# Crystals that contain silicon: elastic constant C12, density and elastic constant C44

Computed with PET-OMAD-S (UPET 0.3.1): elastic constant C12, density and elastic constant C44 for 11 crystals that contain silicon. The mean atomic mass is not a computed result, it follows from the formula.

\begin{tabular}{lrrrrr}
\hline
crystal & structure & C12 (GPa) & density (g/cm³) & C44 (GPa) & mean atomic mass (u) \\
\hline
Si5Ge7 & P3 & 45 & 4.18 & 39.00 & 54.07 \\
Si5Ge4C & R3m & 55 & 3.90 & 44.48 & 44.30 \\
Si3Ge3SnC & P3m1 & 54 & 4.55 & 42.66 & 54.11 \\
Ca2Si & antifluorite & 21 & 2.02 & 19.01 & 36.08 \\
Si5Ge3PbC3 & P3m1 & 61 & 5.01 & 45.28 & 50.13 \\
CaAlSiH & P3m1 & 50 & 2.39 & 40.67 & 24.04 \\
RuMoSi & half-Heusler & 186 & 7.86 & 90.28 & 75.03 \\
Si5Sn & P3m1 & 49 & 3.24 & 32.63 & 43.19 \\
Ca3SiS & Pm-3m & 5 & 2.15 & 19.53 & 36.08 \\
CaCu2SiTe4 & I-42m & 54 & 5.10 & 4.31 & 88.21 \\
WMoSi2Ge2 & P4mm & 114 & 9.46 & 146.81 & 80.20 \\
\hline
\end{tabular}

WMoSi2Ge2 has the highest elastic constant C44 (146.81 GPa), CaCu2SiTe4 the lowest (4.31 GPa). The elastic constant C12 and the elastic constant C44 tend to move together: higher elastic constant C12, higher elastic constant C44. CaCu2SiTe4 breaks the pattern relative to Si5Ge7, with a higher elastic constant C12 (54 GPa vs 45 GPa) but a lower elastic constant C44 (4.31 GPa vs 39.00 GPa). The elastic constant C44 averages 20.88 GPa over the 4 crystals that contain calcium and 63.02 GPa over the rest.